## Results for crystals that contain nitrogen (volume per atom and minimum direct gap)

For this table I ran GPAW 26.7.0 with SCAN on 8 crystals that contain nitrogen and took their volume per atom and minimum direct gap from the output.

| crystal | structure | volume per atom (Å³) | minimum direct gap (eV) |
|---|---|---|---|
| RbTiCuN2 | P-4m2 | 16.60 | 1.43 |
| KTiCuN2 | P-4m2 | 15.73 | 1.53 |
| NaTiCuN2 | P-4m2 | 13.76 | 1.68 |
| AlGaIn2N4 | P3m1 | 13.19 | 0.97 |
| NaSbN2 | R-3m | 12.44 | 2.50 |
| NaTaN2 | R-3m | 11.83 | 2.16 |
| Sc2InN3 | P-3m1 | 11.75 | 2.53 |
| Sc2AlN3 | P-3m1 | 10.31 | 2.35 |

Sc2InN3 comes out on top in minimum direct gap at 2.53 eV, while AlGaIn2N4 sits at the bottom with 0.97 eV. As far as I can see, minimum direct gap tends to drop as volume per atom rises in this set. I'd point out KTiCuN2 and AlGaIn2N4 as a counterexample. KTiCuN2 has a volume per atom of 15.73 Å³ and AlGaIn2N4 one of 13.19 Å³, while their minimum direct gaps are 1.53 eV and 0.97 eV, so the minimum direct gap of KTiCuN2 is larger.